Results for crystals of space group I-42m: minimum direct gap and lattice parameter a

This table holds the calculated minimum direct gap and lattice parameter a of 9 crystals of space group I-42m. The calculations were done in VASP at the PBE0 level. Keep in mind that the mean atomic mass comes from the chemical formula, not from the calculations.

| crystal | minimum direct gap (eV) | mean atomic mass (u) | a (Å) |
|---|---|---|---|
| AlCd2CuTe4 | 2.405 | 103.2 | 6.290 |
| AlCd2AuTe4 | 1.868 | 119.9 | 6.398 |
| KMg2GaS4 | 4.509 | 35.7 | 6.430 |
| Cu2HgGeTe4 | 1.015 | 113.8 | 6.178 |
| Mg2ScCuS4 | 4.156 | 35.7 | 5.561 |
| LiMg2GaS4 | 5.068 | 31.7 | 5.638 |
| AlCd2AgTe4 | 2.363 | 108.8 | 6.471 |
| Mg2InCuS4 | 3.163 | 44.4 | 5.622 |
| Mg2GaAgS4 | 4.024 | 44.3 | 5.737 |

The largest minimum direct gap in the table belongs to LiMg2GaS4, with 5.068 eV, and the smallest to Cu2HgGeTe4, with 1.015 eV. In most cases, the crystal with the higher mean atomic mass has the smaller minimum direct gap. This does not hold for AlCd2AuTe4 and Cu2HgGeTe4. The mean atomic mass of AlCd2AuTe4 is higher (119.9 u against 113.8 u), but its minimum direct gap of 1.868 eV is larger than the 1.015 eV of Cu2HgGeTe4. Going down the group in the series AlCd2CuTe4 2.405 eV, AlCd2AgTe4 2.363 eV, AlCd2AuTe4 1.868 eV, the minimum direct gap falls at every step.